For 9 crystals of space group P-4m2, the transverse speed of sound and density were calculated with RPBE in SIESTA. The values are collected in the following table.

| crystal | transverse speed of sound (km/s) | density (g/cm³) |
|---|---|---|
| NbGe2Sn | 1.12 | 5.02 |
| Hg4TeS3 | 1.49 | 7.29 |
| Cd2SeS | 1.82 | 4.89 |
| Ge2SnPb | 1.92 | 5.84 |
| Zn2SeS | 2.33 | 4.46 |
| In2AsP | 2.38 | 4.76 |
| Mg2SeS | 2.78 | 2.54 |
| SiGe2Sn | 2.88 | 4.49 |
| Al2SbAs | 2.97 | 3.79 |

The table shows a tendency for the density to be lower in crystals whose transverse speed of sound is higher. The trend does not hold for Hg4TeS3 and NbGe2Sn. Although the transverse speed of sound of Hg4TeS3 is higher, at 1.49 km/s compared with 1.12 km/s, its density is higher: 7.29 g/cm³ against 5.02 g/cm³. Averaged over the 3 crystals that contain selenium, the density is 3.96 g/cm³. For the remaining crystals the mean is 5.20 g/cm³.